Comparing minimum direct gaps across crystals that contain sulfur

For 7 crystals that contain sulfur, the minimum direct gaps were calculated with r2SCAN+rVV10. The calculations were done in VASP. The table shows the results. The atomic positions and cells were relaxed with r2SCAN+D3(BJ) beforehand. The mean atomic mass follows from the formula alone. No calculation was needed for it.

| crystal | structure | mean atomic mass (u) | minimum direct gap (eV) |
|---|---|---|---|
| CuBiSCl2 | Cmcm | 75.1 | 0.8 |
| RuS2 | Pa-3 | 55.1 | 1.1 |
| Mo4Se7S | Pm | 80.7 | 1.3 |
| W2Se3S | P3m1 | 106.1 | 1.3 |
| Bi2TeS2 | I4_1md | 121.9 | 1.5 |
| WMo3Se2S6 | Pm | 68.5 | 1.5 |
| Cu2WS4 | I-42m | 62.7 | 2.0 |

Of all crystals in the table, Cu2WS4 has the largest minimum direct gap, at 2.0 eV. CuBiSCl2 has the smallest minimum direct gap, at 0.8 eV. Knowing the minimum direct gap of a crystal in this table does not help much to guess its mean atomic mass. A mean minimum direct gap of 1.6 eV is found for the 3 crystals that contain tungsten. The remaining crystals give a mean of 1.2 eV.